## Crystals with the wurtzite structure and their calculated density and volume per atom

Calculations with OFR2 in VASP 6.6.1 yielded the density and volume per atom of 8 crystals with the wurtzite structure, which are listed below.

```
crystal  density (g/cm³)  volume per atom (Å³)
HgSe                 8.0                 29.16
CdS                  4.8                 24.96
GaN                  6.1                 11.39
InSb                 5.7                 34.38
InN                  6.9                 15.59
GaP                  4.2                 20.03
CdSe                 5.6                 28.26
InP                  4.8                 25.44
```

The density is highest for HgSe (8.0 g/cm³) and lowest for GaP (4.2 g/cm³). A comparison of the density with the volume per atom reveals no clear trend for the crystals listed. For any crystal, dividing the mean atomic mass (in u) by the volume per atom (in Å³) and multiplying by 1.6605 yields the density in g/cm³.